Table of density of states near the Fermi level, distance to the site's neighbours and change in volume per atom for lanthanum-doped crystals

For each of 13 lanthanum-doped crystals, the density of states near the Fermi level, distance to the site's neighbours and change in volume per atom were calculated with HSE06 in the unnamed plane-wave code and entered in the table below.

| crystal | crystal structure | defect | DOS within 0.4 eV of the Fermi level (states/eV per atom) | mean distance to neighbours (Å) | change in volume (%) |
|---|---|---|---|---|---|
| WN | WC type | La-doped, cell of 36 atoms | 0.16 | 2.4604 | 8.341 |
| MoN | P6_3mc | La-doped, cell of 32 atoms | 0.30 | 2.3903 | 4.711 |
| MoP | WC type | La-doped, cell of 36 atoms | 0.32 | 2.6523 | 4.016 |
| TiN | rock salt | La-doped, cell of 54 atoms | 0.29 | 2.3293 | 3.552 |
| YC2 | I4/mmm | La-doped, cell of 24 atoms | 0.23 | 2.7163 | 2.865 |
| Ti | hcp | La-doped, cell of 36 atoms | 0.73 | 3.0201 | 2.191 |
| YB4 | P4/mbm | La-doped, cell of 40 atoms | 0.10 | 2.8446 | 1.330 |
| YSi2 | I4_1/amd | La-doped, cell of 30 atoms | 0.38 | 3.1287 | 1.212 |
| CaNbPd6 | P4/mmm | La-doped, cell of 32 atoms | 0.17 | 2.9350 | 0.883 |
| SrPt2Si | P6_222 | La-doped, cell of 36 atoms | 0.32 | 3.5133 | −0.131 |
| Ba2Nb5O9 | P4/mmm | La-doped, cell of 32 atoms | 0.14 | 2.8487 | −0.652 |
| Ba6NO3F2 | C2/m | La-doped, cell of 36 atoms | 0.21 | 2.5779 | −1.330 |
| BaGa6Ir | P4/mmm | La-doped, cell of 32 atoms | 0.30 | 3.4202 | −1.670 |

La-doped WN shows the largest change in volume per atom in the table (8.341 %), La-doped BaGa6Ir the smallest (−1.670 %). Sorting the table by distance to the site's neighbours shows the change in volume per atom decreasing for the most part. La-doped Ti and La-doped Ba6NO3F2 do not fit the pattern. With 3.0201 Å, La-doped Ti has a larger distance to the site's neighbours than La-doped Ba6NO3F2 with 2.5779 Å, yet the change in volume per atom of La-doped Ti (2.191 %) is larger than that of La-doped Ba6NO3F2 (−1.330 %). La-doped YSi2 and La-doped Ba2Nb5O9 likewise depart from the tendency. With 3.1287 Å against 2.8487 Å, La-doped YSi2 has the larger distance to the site's neighbours, but its change in volume per atom (1.212 %) is larger than that of La-doped Ba2Nb5O9 (−0.652 %). A mean change in volume per atom of −1.217 % is found for the 3 crystals that contain barium, and of 2.897 % for the rest.